### Data memo: distance to the site's neighbours and change in volume per atom of antimony-doped crystals

Scope: 10 antimony-doped crystals. Quantities: distance to the site's neighbours and change in volume per atom. Method: PBEsol, run in VASP.

```
crystal     crystal structure                      defect  mean distance to neighbours (Å)  change in volume (%)
Pb3SeS2                  P2/m  Sb-doped, cell of 24 atoms                           3.0367                 0.360
RuGe                    P2_13  Sb-doped, cell of 32 atoms                           2.8423                 1.504
Mg2TeSe                Pmn2_1  Sb-doped, cell of 32 atoms                           2.7966                -0.092
MgCdHgTe3                P3m1  Sb-doped, cell of 48 atoms                           2.7587                -0.040
ZnS                       R3m  Sb-doped, cell of 30 atoms                           2.5421                 2.937
Ta2NbN3                 P-62m  Sb-doped, cell of 36 atoms                           2.3068                 2.216
Al2O3                    R-3c  Sb-doped, cell of 40 atoms                           2.2026                 4.148
NbO2                   I4_1/a  Sb-doped, cell of 24 atoms                           2.1869                 3.417
CoRh2O4                spinel  Sb-doped, cell of 28 atoms                           2.1330                 4.422
Si2Ge3SnN8                 Pm  Sb-doped, cell of 28 atoms                           2.0720                 4.882
```

Of all entries, Sb-doped Pb3SeS2 has the largest distance to the site's neighbours (3.0367 Å). The smallest belongs to Sb-doped Si2Ge3SnN8 (2.0720 Å). As a rule, the change in volume per atom is smaller for the crystals whose distance to the site's neighbours is larger.

Sb-doped Pb3SeS2 departs from the tendency relative to Sb-doped Mg2TeSe: a larger distance to the site's neighbours (3.0367 Å against 2.7966 Å) with a larger change in volume per atom (0.360 % against -0.092 %). Mean distance to the site's neighbours: 2.1742 Å for the 3 crystals that contain oxygen, 2.6222 Å for the rest.